In the table below, 6 films with (010) faces that contain boron are listed together with their density of states near the Fermi level, mean nearest-neighbour distance and maximum atomic spin moment, which were calculated with PBE using the unnamed plane-wave code.

| crystal | crystal structure | film | DOS within 0.2 eV of the Fermi level (states/eV per atom) | mean nearest-neighbour distance (Å) | max. spin moment of an atom (μB) |
|---|---|---|---|---|---|
| Mn2Fe3B5(010) | – | 7 Å, Mn at the surface | 0.66 | 1.93 | 2.43 |
| FeB(010) | Pnma | 7.4 Å | 0.92 | 1.93 | 1.60 |
| VFeB2(010) | Amm2 | 4.5 Å | 1.04 | 1.94 | 1.89 |
| FeCoB2(010) | P2_1/m | 4.5 Å | 0.75 | 1.94 | 1.71 |
| Fe3Co2B5(010) | – | 7 Å, Co at the surface | 0.81 | 1.92 | 1.31 |
| Mn2WB4(010) | Immm | 7.7 Å | 0.48 | 1.95 | 2.54 |

The largest maximum atomic spin moment in the table is found for Mn2WB4(010) (2.54 μB), the smallest for Fe3Co2B5(010) (1.31 μB). Crystals with a larger mean nearest-neighbour distance mostly have a larger maximum atomic spin moment as well. An exception is found in FeCoB2(010) and Mn2Fe3B5(010): FeCoB2(010) has the larger mean nearest-neighbour distance of the two (1.94 Å against 1.93 Å), yet its maximum atomic spin moment is smaller than that of Mn2Fe3B5(010) (1.71 μB against 2.43 μB).